# Results for crystals with the half-Heusler structure that contain lead: bulk modulus and minimum optical phonon frequency

We calculated bulk modulus and minimum optical phonon frequency for 7 crystals with the half-Heusler structure that contain lead with PBEsol in VASP 6.6.1, and the results are collected in the table below.

| crystal | bulk modulus (GPa) | min. optical phonon at Γ (cm⁻¹) |
|---|---|---|
| YCdPb | 51 | 101.53 |
| CdPtPb | 88 | 110.15 |
| YAuPb | 82 | 115.35 |
| YZnPb | 58 | 118.86 |
| HfPdPb | 126 | 127.73 |
| NbRhPb | 161 | 162.43 |
| NbCoPb | 160 | 182.22 |

Sorting by bulk modulus mostly sorts by minimum optical phonon frequency as well: crystals with a higher bulk modulus generally show a higher minimum optical phonon frequency. CdPtPb goes against this: its bulk modulus is higher than that of YZnPb (88 GPa against 58 GPa), yet its minimum optical phonon frequency is lower (110.15 cm⁻¹ against 118.86 cm⁻¹). Averaged over the 3 crystals that contain yttrium, the minimum optical phonon frequency is 111.91 cm⁻¹. The others average 145.63 cm⁻¹. The highest minimum optical phonon frequency in the table belongs to NbCoPb, at 182.22 cm⁻¹, and the lowest to YCdPb, at 101.53 cm⁻¹.